Effective hole mass, band gap and effective electron mass for a set of crystals that contain antimony

For 6 crystals that contain antimony, the effective hole mass, band gap and effective electron mass were calculated with PBEsol using SIESTA 5.4.2, and the results are collected in the following table. The mean atomic mass follows from the chemical formula alone and is not a result of the calculations. As a rule, the band gaps obtained with PBEsol are smaller than measured band gaps.

```
crystal,structure,hole mass (mₑ),mean atomic mass (u),band gap (eV),electron mass (mₑ)
Al5InSb4As2,P3m1,0.135,73.88,0.336,0.064
Al2SbAs,P3m1,0.233,62.66,0.376,0.101
AlGa3Sb4,Pmm2,0.078,90.40,0.387,0.026
Pb2Sb3AsO12,P312,0.668,58.14,1.889,0.375
AlBSbAs,P3m1,0.246,58.62,0.611,0.248
NaMgSb,P4/nmm,0.386,56.35,1.028,0.389
```

A tendency can be seen for the band gap to be larger in crystals whose effective hole mass is larger. Against this trend, Al5InSb4As2 has a larger effective hole mass than AlGa3Sb4 (0.135 mₑ and 0.078 mₑ), but a band gap that is smaller, 0.336 eV as opposed to 0.387 eV. With 1.889 eV, Pb2Sb3AsO12 shows the largest band gap of the set, whereas Al5InSb4As2, at 0.336 eV, shows the smallest band gap.